For 14 single layers that contain selenium, the band gap and mean nearest-neighbour distance were calculated with r2SCAN using the unnamed code. The results are collected in the following table.

| crystal | band gap (eV) | mean nearest-neighbour distance (Å) |
|---|---|---|
| GaInTeSe | 1.510 | 2.61 |
| TaWSe2S2 | 0.000 | 2.47 |
| Zr2PtSe3S3 | 1.076 | 2.53 |
| As6Te4Se4S | 1.117 | 2.55 |
| Nb2GaInSe4S4 | 0.374 | 2.43 |
| ZrPtSn2Te2Se4S2 | 0.488 | 2.57 |
| Sb6Te4Se4S | 0.859 | 2.90 |
| TaWMo2Se8 | 0.000 | 2.54 |
| Bi6Te4Se4S | 1.171 | 2.98 |
| PtSnTeSe2S | 1.163 | 2.53 |
| Ga6Te4SeS | 2.021 | 2.49 |
| Nb2ReMoSeS7 | 0.000 | 2.43 |
| Al2SeS | 2.329 | 2.38 |
| Sc3InTe5Se | 0.000 | 2.84 |

Within this set, the mean nearest-neighbour distance shows no evident dependence on the band gap.